We calculate the minimum direct gaps of 12 crystals that contain selenium with r2SCAN+rVV10, using the unnamed plane-wave code, and collect the results in the table below. We relax the crystal structures with r2SCAN before these calculations. The formula gives the mean atomic mass, so no calculation enters it.

\begin{tabular}{lrrr}
\hline
crystal & structure & minimum direct gap (eV) & mean atomic mass (u) \\
\hline
Zn2SeS & P3m1 & 2.01 & 60.45 \\
MgZnSe2 & R-3m & 1.19 & 61.91 \\
Zn5TeSeS3 & R3m & 0.71 & 62.97 \\
FeAsSe & P2\_1/c & 0.75 & 69.91 \\
Ge8Te4SeS3 & R-3m & 0.23 & 79.16 \\
BeAg2SnSe4 & I-4 & 0.85 & 82.42 \\
Cd5TeSeS3 & R3m & 0.20 & 86.48 \\
GaInAg2Se4 & I-4 & 0.58 & 89.52 \\
Zn2CdTe2Se & Cm & 1.19 & 96.22 \\
Zn2CdHg3Se3S3 & P31m & 0.49 & 98.17 \\
ZnSnPbSe4 & I-4 & 1.42 & 101.02 \\
Pb8Te4SeS3 & R-3m & 0.83 & 146.45 \\
\hline
\end{tabular}

Sorting by minimum direct gap does not bring the mean atomic mass values into any clear order. On average, the minimum direct gap comes to 1.17 eV for the 6 crystals that contain zinc and to 0.57 eV for the rest. The minimum direct gap ranges from 0.20 eV for Cd5TeSeS3 to 2.01 eV for Zn2SeS.